revTPSS calculations with VASP were performed for 7 crystals of space group Cm that contain sulfur, and the resulting band gaps are given in the table. The crystal structures had been relaxed beforehand with r2SCAN. The mean atomic mass is not a calculated result but follows directly from the chemical formula.

\begin{tabular}{lrr}
\hline
crystal & mean atomic mass (u) & band gap (eV) \\
\hline
Mg5Zn3Se4S4 & 47.6 & 2.12 \\
Zn3Hg5Se4S4 & 102.7 & 0.00 \\
Zn3Cd5Se4S4 & 75.1 & 0.92 \\
BaAg2GeSeS3 & 75.1 & 0.56 \\
BaAg2GeSe3S & 86.8 & 0.25 \\
Ge2BiSbS5 & 70.7 & 0.42 \\
ZnCd2Se2S & 80.0 & 0.97 \\
\hline
\end{tabular}

The band gaps range from 0.00 eV for Zn3Hg5Se4S4 to 2.12 eV for Mg5Zn3Se4S4. Crystals with a higher mean atomic mass tend to show a smaller band gap. One counterexample is found in ZnCd2Se2S, whose mean atomic mass is higher than that of Ge2BiSbS5 (80.0 u against 70.7 u) while its band gap is larger (0.97 eV against 0.42 eV). A mean band gap of 0.41 eV is found for the 3 crystals that contain germanium, and of 1.00 eV for the others.